### Table of mean nearest-neighbour distance and surface energy for films that contain germanium

Listed below are 7 films that contain germanium together with their mean nearest-neighbour distance and surface energy. All values were calculated with PET-MAD-S 1.6 using UPET.

| crystal | crystal structure | film | mean nearest-neighbour distance (Å) | surface energy (J/m²) |
|---|---|---|---|---|
| ZrPtGe2(010) | Pmn2_1 | 18.6 Å | 2.5877 | 1.2 |
| GeAs(100) | I4mm | 9.3 Å | 2.4960 | 0.6 |
| LiSiGe(11-20) | R3m | 9.7 Å | 2.4893 | 1.1 |
| PtGe(100) | Pnma | 11.5 Å | 2.4726 | 1.3 |
| MgGeP2(010) | Pna2_1 | 12.2 Å | 2.3462 | 0.7 |
| Si2Ge2SnC(010) | Cm | 5.5 Å | 2.0693 | 1.0 |
| Si2Ge3C(100) | Imm2 | 5.5 Å | 2.0513 | 1.3 |

The mean nearest-neighbour distance of ZrPtGe2(010), 2.5877 Å, is the largest value in the table. At the other end, 2.0513 Å is obtained for Si2Ge3C(100). In this table, surface energy and mean nearest-neighbour distance do not appear to be related in any clear way.